Calculated shear modulus and Debye temperature of crystals that contain oxygen

Here we compare 16 crystals that contain oxygen in terms of their shear modulus and Debye temperature. The values were computed with PBEsol, using VASP. The mean atomic mass is not a result of the calculations. It follows directly from the chemical formula.

| crystal | mean atomic mass (u) | shear modulus (GPa) | elastic Debye temperature (K) |
|---|---|---|---|
| LuAl3O6 (R3) | 35 | 108 | 655.82 |
| Cs2CuAgO2 (C2/m) | 78 | 6 | 124.23 |
| MoPbO3 (cubic perovskite) | 70 | 56 | 354.58 |
| MgSO4 (I-4) | 20 | 8 | 255.67 |
| LiNbO3 (R3c) | 30 | 67 | 572.94 |
| Mg3SeO6 (R-3) | 25 | 83 | 692.04 |
| SiGeSb2O (Cc) | 72 | 16 | 203.84 |
| Zr3TiO8 (C222) | 37 | 41 | 421.90 |
| Hf2SiSnO8 (I-4m2) | 53 | 69 | 447.83 |
| SiSn2PbO8 (Cmmm) | 50 | 90 | 519.28 |
| SnSiO4 (P2_1) | 35 | 25 | 334.72 |
| K2MgO2 (Immm) | 27 | 13 | 287.84 |
| MgSO4 (Cmcm) | 20 | 52 | 614.16 |
| NaLaO2 (R-3m) | 48 | 36 | 349.47 |
| BaNb2PbO6 (Fm-3m) | 63 | 66 | 410.24 |
| Sr2SeO (P4/mmm) | 68 | 38 | 325.31 |

- As a rule, crystals with a higher Debye temperature also tend to have a higher shear modulus, though the tendency is not strict.
- One exception is MgSO4 (Cmcm): its Debye temperature of 614.16 K is higher than that of Hf2SiSnO8 (447.83 K), but its shear modulus, 52 GPa, is lower than the 69 GPa of Hf2SiSnO8.
- Of the crystals in the table, Mg3SeO6 has the highest Debye temperature, at 692.04 K, and Cs2CuAgO2 the lowest, at 124.23 K.